Minimum optical phonon frequency and density calculated for crystals that contain sulfur

For 8 crystals that contain sulfur, the minimum optical phonon frequency and density are given in the following table. The values were obtained from calculations with PET-OMat-S in UPET 0.3.1.

| crystal | min. optical phonon at Γ (cm⁻¹) | density (g/cm³) |
|---|---|---|
| Na2BeSnS4 (I-4) | 94 | 2.7 |
| MgCdS2 (P3m1) | 65 | 3.4 |
| Mg4Te3S (P-4m2) | 45 | 3.4 |
| Zn2TeS (P6_3mc) | 25 | 4.9 |
| Zn2Cd2TeSeS2 (Amm2) | 41 | 5.0 |
| NaBiS2 (P4/mmm) | -190 | 5.3 |
| Hg3SeS2 (P3m1) | 23 | 7.3 |
| AuBiS2 (Amm2) | -39 | 8.7 |

In general, the minimum optical phonon frequency tends to be lower where the density is higher. This is a tendency, not a strict rule. An exception to this tendency is formed by Zn2Cd2TeSeS2 and Zn2TeS. The density of Zn2Cd2TeSeS2 is higher (5.0 g/cm³ against 4.9 g/cm³), yet its minimum optical phonon frequency (41 cm⁻¹) is higher than that of Zn2TeS (25 cm⁻¹). The density ranges from 2.7 g/cm³ for Na2BeSnS4 to 8.7 g/cm³ for AuBiS2. By convention, imaginary phonon frequencies are listed here as negative numbers. If one of them appears, it is concluded that the structure is not stable in the form given.